## Crystals of space group Pnma that contain oxygen: computed density, effective electron mass and minimum direct gap

The table lists 10 crystals of space group Pnma that contain oxygen. For each, the density, effective electron mass and minimum direct gap come from PBEsol calculations run in VASP. Some of these crystals exist only on paper, and calculations like these do not tell whether all of them can be made.

| crystal | density (g/cm³) | electron mass (mₑ) | minimum direct gap (eV) |
|---|---|---|---|
| K2PO3F | 2.577 | 0.525 | 4.6 |
| Li2HIO | 2.809 | 0.401 | 4.4 |
| LiScO2 | 3.021 | 1.291 | 4.3 |
| NbPO5 | 3.305 | 0.805 | 2.4 |
| LiZnPO4 | 3.937 | 0.453 | 4.1 |
| LiCdPO4 | 4.390 | 0.446 | 3.3 |
| Y2ZrO5 | 5.175 | 0.561 | 3.9 |
| LiHgPO4 | 5.939 | 0.419 | 1.6 |
| YGaO3 | 6.272 | 0.460 | 4.0 |
| Ba2CdO3 | 6.817 | 0.362 | 2.1 |

As a tendency, a higher density goes with a smaller minimum direct gap. Compare YGaO3 with NbPO5: density 6.272 g/cm³ against 3.305 g/cm³, minimum direct gap 4.0 eV against 2.4 eV. The density of YGaO3 is higher, and still its minimum direct gap is larger. With one element replaced by the next down its group, the density rises throughout: LiZnPO4 3.937 g/cm³, LiCdPO4 4.390 g/cm³, LiHgPO4 5.939 g/cm³. Of the crystals in the table, Ba2CdO3 has the highest density, 6.817 g/cm³, and K2PO3F the lowest density, 2.577 g/cm³.